Density and mean nearest-neighbour distance: calculated values for crystals of space group P3m1

For 16 crystals of space group P3m1, the density and mean nearest-neighbour distance were calculated with PET-OMat-S in UPET. The results are listed in the table below. No calculation is involved in the mean atomic mass, which follows from the composition given by the formula.

```
crystal      density (g/cm³)  mean nearest-neighbour distance (Å)  mean atomic mass (u)
CoRh                   10.57                                 2.52                  80.9
TaNbVN3                 9.88                                 2.17                  61.1
ZrTiWN3                 9.50                                 2.18                  60.8
In4Au3Sn2               9.41                                 2.90                 143.1
AlIn2AsN2               5.58                                 2.15                  59.9
InB2N3                  5.55                                 1.63                  29.7
GaBAsN                  5.34                                 1.82                  42.4
Y3Sc2BN6                5.18                                 2.27                  37.6
SiGe11                  4.85                                 2.47                  68.9
Mn2CdHgS4               4.69                                 2.48                  68.9
CaAl2SiPb               4.43                                 2.68                  65.9
Al3Ga2InAs6             4.42                                 2.50                  65.4
Al4SbAsN2               4.27                                 2.19                  41.6
Al4Ga2As5N              4.14                                 2.33                  53.0
LaInS3                  4.09                                 2.72                  70.0
Al2B2AsN3               3.82                                 1.73                  24.1
```

In most of the table, where the mean atomic mass is higher, the mean nearest-neighbour distance is larger as well. The tendency does not hold for AlIn2AsN2 and Y3Sc2BN6. The mean atomic mass of AlIn2AsN2, 59.9 u, is higher than that of Y3Sc2BN6, 37.6 u, but its mean nearest-neighbour distance, 2.15 Å, is smaller than the 2.27 Å of Y3Sc2BN6. No crystal in the table exceeds the mean nearest-neighbour distance of In4Au3Sn2, which is 2.90 Å, and none falls below that of InB2N3, which is 1.63 Å.